Density and mean nearest-neighbour distance in a set of crystals of space group I4/mmm that contain arsenic

The following table holds calculated values. It gives the density and mean nearest-neighbour distance for 12 crystals of space group I4/mmm that contain arsenic. The calculations used SevenNet-l3i5 in SevenNet. Unlike the other columns, the mean atomic mass does not come from the calculations. It is read off the formula.

```
crystal,density (g/cm³),mean nearest-neighbour distance (Å),mean atomic mass (u)
SrCo2As2,6.4,2.5214,71.07
Sr2Ti2As2OF2,4.9,2.3954,52.76
Ba4As2O,5.0,2.9358,102.17
BaCo2As2,6.7,2.5523,81.01
EuNi2As2,8.1,2.5386,83.84
KFe2As2,5.0,2.5622,60.13
LaPd2As2,8.3,2.7112,100.32
BaFe2As2,6.6,2.5461,79.77
CaFe2As2,6.0,2.4818,60.32
BaPd2As2,7.6,2.7752,100.00
SrFe2As2,6.3,2.5117,69.83
SrPd2As2,7.3,2.7375,90.06
```

Crystals with a higher mean atomic mass mostly have a larger mean nearest-neighbour distance as well. SrCo2As2 and KFe2As2 form an exception. SrCo2As2 has the higher mean atomic mass of the two, with 71.07 u against 60.13 u. Its mean nearest-neighbour distance, however, is smaller, with 2.5214 Å against 2.5622 Å. The largest mean nearest-neighbour distance belongs to Ba4As2O. The smallest mean nearest-neighbour distance belongs to Sr2Ti2As2OF2.